Minimum direct gaps across crystals of three elements

This screening covered 12 crystals of three elements. Their minimum direct gaps were computed with TPSS in VASP and are collected in the table. All calculations start from structures previously relaxed with PBE. Keep in mind that the mean atomic mass is taken from the formula and is not an output of the calculations.

```
crystal   structure  mean atomic mass (u)  minimum direct gap (eV)
BC2N         P222_1                 12.21                    2.171
MgSiN2       Pna2_1                 20.10                    4.412
ScAlN2         R-3m                 24.99                    2.608
ZrTiO4        P-4m2                 33.85                    2.547
TiSnO4         Cmmm                 38.43                    1.748
HfTiO4        P-4m2                 48.39                    2.482
PbTiO3       I4/mcm                 60.61                    1.614
BiSbO4         Cmmm                 65.79                    1.903
TaBiO4         Cmmm                 75.65                    1.915
Zn3CdSe4        R3m                 78.05                    0.932
Zn2TeSe        P3m1                 84.33                    0.625
CdPbI4       P4/mmm                137.87                    0.312
```

Of all the crystals in the table, MgSiN2 has the largest minimum direct gap (4.412 eV) and CdPbI4 has the smallest minimum direct gap (0.312 eV). On the whole, the larger the minimum direct gap, the lower the mean atomic mass. The trend has exceptions. ScAlN2 has a larger minimum direct gap than BC2N (2.608 eV against 2.171 eV), yet its mean atomic mass, 24.99 u, is higher than that of BC2N, 12.21 u. Likewise, TaBiO4 has a larger minimum direct gap than TiSnO4 (1.915 eV and 1.748 eV), and yet the mean atomic mass is higher for TaBiO4, with 75.65 u as opposed to 38.43 u for TiSnO4. Mean minimum direct gap: 3.064 eV for the 3 crystals that contain nitrogen, 1.564 eV for all others.